### Computed density, mean nearest-neighbour distance and formation energy of selected crystals that contain germanium

For 8 crystals that contain germanium, the density, mean nearest-neighbour distance and formation energy were calculated in the unnamed plane-wave code with r2SCAN. The results are tabulated here.

| crystal | density (g/cm³) | mean nearest-neighbour distance (Å) | formation energy (eV/atom) |
|---|---|---|---|
| Li13Ge5 (P-3m1) | 2.8 | 2.587 | −0.39 |
| Si2GeSn (P3m1) | 4.2 | 2.435 | 0.14 |
| Si3Ge5Sn2 (I-4m2) | 4.7 | 2.467 | 0.07 |
| Ge4SnTe2S3 (I4mm) | 4.9 | 2.622 | −0.07 |
| ZrTi3Si4Ge4 (C222) | 5.7 | 2.595 | −0.44 |
| Zr3HfSi3Ge (Pm) | 7.1 | 2.616 | −0.92 |
| ZrNiGe2 (P4/nmm) | 7.6 | 2.560 | −0.59 |
| PdIrGe2 (P2_1/c) | 11.7 | 2.466 | −0.42 |

Where the formation energy is higher, the density is usually lower. Compare Si3Ge5Sn2 and Li13Ge5: formation energy 0.07 eV/atom against −0.39 eV/atom, density 4.7 g/cm³ against 2.8 g/cm³. Despite the higher formation energy, Si3Ge5Sn2 has the higher density.

Likewise, PdIrGe2 has a higher formation energy than Zr3HfSi3Ge (−0.42 eV/atom, −0.92 eV/atom), and still its density of 11.7 g/cm³ is higher than the 7.1 g/cm³ found for Zr3HfSi3Ge. Mean density: 4.6 g/cm³ for the 3 crystals that contain tin, 7.0 g/cm³ for the rest. Li13Ge5 sits at the bottom in density with 2.8 g/cm³. PdIrGe2 sits at the top with 11.7 g/cm³.